Calculated outward shift of the neighbours, defect formation energy and density of states near the Fermi level of 6 point defects in crystals that contain molybdenum. Method optB88-vdW, program CP2K 2026.2.

```
crystal	crystal structure	defect	mean outward shift of neighbours (Å)	defect formation energy (eV)	DOS within 0.4 eV of the Fermi level (states/eV per atom)
ReMo3S8	Pmm2	Mo vacancy (site 3 of 3), cell of 23 atoms	-0.01	6.3	0.633
Ta2WMoS8	Pmm2	Ta vacancy (site 1 of 2), cell of 23 atoms	0.04	6.1	0.486
TaMoSe2S2	P-6m2	Se vacancy, cell of 23 atoms	-0.05	2.9	0.478
TaWMoS6	–	S vacancy (next to 1 Mo and 2 Ta), sheet, cell of 26 atoms	-0.01	3.4	0.403
VReMo2S8	Pmm2	Mo-on-S antisite (next to 2 Mo and 1 Re), cell of 24 atoms	-0.14	3.1	0.326
NbW2MoSe8	P-6m2	Mo-on-W antisite, cell of 36 atoms	0.01	-0.4	0.257
```

Between outward shift of the neighbours and defect formation energy there is no clear trend in these data.

Neutral defects only, with energies taken relative to the pure elements as the source and sink of atoms.